GPAW calculations at the SCAN level gave the density of states near the Fermi level and net spin moment per atom of 6 crystals that contain sulfur shown in the table. The calculations used crystal structures relaxed with rev-vdW-DF2.

| crystal | structure | DOS within 0.2 eV of the Fermi level (states/eV per atom) | net moment per atom (μB) |
|---|---|---|---|
| VFeS2F2 | Pmm2 | 0.59 | 0.74 |
| NbFeTe2S2 | P-6m2 | 0.62 | 0.47 |
| TaFeS4 | P-6m2 | 0.44 | 0.40 |
| TaFeTe2S2 | P-6m2 | 0.79 | 0.45 |
| ReWS4 | P-6m2 | 0.42 | 0.14 |
| FeSbTe2S2 | P-6m2 | 0.57 | 0.33 |

- For most crystals in the table, a larger net spin moment per atom corresponds to a higher density of states near the Fermi level.
- The trend is broken by VFeS2F2 and TaFeTe2S2. With 0.74 μB, VFeS2F2 has a larger net spin moment per atom than TaFeTe2S2 with 0.45 μB, but the density of states near the Fermi level of VFeS2F2 (0.59 states/eV per atom) is lower than that of TaFeTe2S2 (0.79 states/eV per atom).
- Of the crystals in the table, 3 contain tellurium. Their mean density of states near the Fermi level is 0.66 states/eV per atom, while that of the others is 0.48 states/eV per atom.
- TaFeTe2S2 has the highest density of states near the Fermi level (0.79 states/eV per atom) and ReWS4 the lowest (0.42 states/eV per atom).